Listed below are 8 point defects in crystals that contain arsenic with their density of states near the Fermi level, outward shift of the neighbours and maximum shift of a host atom. The values were calculated in VASP at the r2SCAN level.

| crystal | crystal structure | defect | DOS within 0.4 eV of the Fermi level (states/eV per atom) | mean outward shift of neighbours (Å) | max. shift of a host atom (Å) |
|---|---|---|---|---|---|
| CdPd5As | P4/mmm | Cd-on-As antisite, cell of 28 atoms | 0.46 | 0.1 | 0.12 |
| GaBAsP | P3m1 | P-on-B antisite, cell of 36 atoms | 0.08 | 0.3 | 0.37 |
| BaFe2As2 | I4/mmm | Ba vacancy, cell of 24 atoms | 0.93 | 0.0 | 0.17 |
| CaPd2As2 | I4/mmm | As-on-Pd antisite, cell of 25 atoms | 0.34 | 0.3 | 0.29 |
| Al3In3As2N4 | P3m1 | Al vacancy (site 3 of 3), cell of 35 atoms | 0.10 | −0.3 | 0.36 |
| Al4Ga2As3N3 | P3m1 | Ga vacancy (4-fold site), cell of 35 atoms | 0.12 | 0.1 | 0.40 |
| TaSiAs | P4/nmm | Si-on-Ta antisite, cell of 24 atoms | 0.29 | 0.0 | 0.10 |
| Ti4As3 | I-43d | Ti vacancy, cell of 27 atoms | 0.72 | 0.0 | 0.08 |

The highest density of states near the Fermi level in the table, 0.93 states/eV per atom, was found for the Ba vacancy in BaFe2As2. The lowest, 0.08 states/eV per atom, was found for the P-on-B antisite in GaBAsP. Crystals with a higher density of states near the Fermi level mostly had a smaller maximum shift of a host atom. One counterexample was the Ba vacancy in BaFe2As2, whose density of states near the Fermi level of 0.93 states/eV per atom was higher than that of the Si-on-Ta antisite in TaSiAs, at 0.29 states/eV per atom. Its maximum shift of a host atom, 0.17 Å, was nevertheless larger than the 0.10 Å found for the Si-on-Ta antisite in TaSiAs.